**Calculated density, formation energy and effective electron mass of crystals of space group P6_3/mmc that contain oxygen**

Below are 19 crystals of space group P6_3/mmc that contain oxygen, each with its density, formation energy and effective electron mass as calculated with r2SCAN in VASP.

```
crystal,density (g/cm³),formation energy (eV/atom),electron mass (mₑ)
Mg4ScAlO7,3.195,-3.203,0.46
Zn4AlGaO7,5.500,-2.046,0.28
BaPdO3,6.536,-1.687,1.06
Ba3CaNb2O9,5.551,-3.272,1.08
LaAuO2,7.889,-2.425,0.49
Ag2CO3,5.638,-0.771,0.52
SiO2,1.968,-3.038,0.60
SnO2,2.898,-1.348,0.28
SrTiO3,4.915,-3.450,0.69
LuAlO3,7.319,-3.580,0.38
LiNbO2,5.760,-2.668,1.66
GeO2,2.788,-1.652,0.34
LiTaO2,9.612,-2.623,1.63
LiInO2,4.719,-1.864,0.33
AlBiO3,7.365,-2.113,0.29
AlCuO2,5.138,-2.338,0.72
Na2CO3,2.450,-1.885,0.61
ScAlCd4O7,5.814,-2.035,0.24
YAuO2,7.992,-2.495,0.47
```

The highest density belongs to LiTaO2 (9.612 g/cm³), the lowest to SiO2 (1.968 g/cm³). We find no clear link between the formation energy and the density in this set. Replacing one element by the next heavier one in its group raises the density at each step: SiO2 1.968 g/cm³, GeO2 2.788 g/cm³, SnO2 2.898 g/cm³.